# Calculated maximum zone-centre phonon frequency without LO shift and mean nearest-neighbour distance for crystals that contain phosphorus

This table gathers the maximum zone-centre phonon frequency without LO shift and mean nearest-neighbour distance of 8 crystals that contain phosphorus, all computed at the PET-MAD-S 1.6 level with UPET 0.3.1.

| crystal | max. phonon at Γ, no LO shift (cm⁻¹) | mean nearest-neighbour distance (Å) |
|---|---|---|
| B5P2N3 (R3m) | 1162.1 | 1.65 |
| Al3PN4 (P3m1) | 804.2 | 1.86 |
| InBP2 (R3m) | 717.7 | 2.13 |
| In2BAsP2 (Cm) | 663.0 | 2.21 |
| TaWMo4P6 (Pmm2) | 421.1 | 2.46 |
| Ca4BiPO (I4mm) | 385.3 | 2.60 |
| AlIn3Sb2P2 (Amm2) | 352.0 | 2.57 |
| SnP (rock salt) | 68.9 | 2.77 |

Among these crystals, SnP has the largest mean nearest-neighbour distance, at 2.77 Å, and B5P2N3 the smallest, at 1.65 Å. The table points to an inverse tendency: the mean nearest-neighbour distance mostly declines as the maximum zone-centre phonon frequency without LO shift grows. The trend fails for Ca4BiPO against AlIn3Sb2P2: Ca4BiPO leads in maximum zone-centre phonon frequency without LO shift (385.3 cm⁻¹ against 352.0 cm⁻¹), but its mean nearest-neighbour distance is larger (2.60 Å against 2.57 Å).